Calculated Young's modulus and Debye temperature of crystals that contain sulfur

We start from a table of 8 crystals that contain sulfur. For each one it gives the Young's modulus and Debye temperature, as calculated with PET-OMat-S in UPET.

```
crystal            Young's modulus (GPa)  elastic Debye temperature (K)
ZnCd4Te2Se2S (Cm)                  44.08                          189.8
Mg8Te3Se4S (P3m1)                  36.25                          219.5
ZnCdHgS3 (P3m1)                    54.35                          223.9
HfPt2SnS8 (C2/m)                   66.33                          250.7
MgZnCd2S4 (P3m1)                   53.07                          263.2
LiInS2 (I-42d)                     45.29                          267.4
Zn5Te2S3 (R3m)                     66.11                          268.4
ZrHfS (Imm2)                      148.91                          321.0
```

On the whole, a higher Young's modulus goes with a higher Debye temperature in this table. Check ZnCdHgS3 and LiInS2 for yourself. ZnCdHgS3 has the higher Young's modulus (54.35 GPa, against 45.29 GPa for LiInS2), yet its Debye temperature (223.9 K) is lower than that of LiInS2 (267.4 K).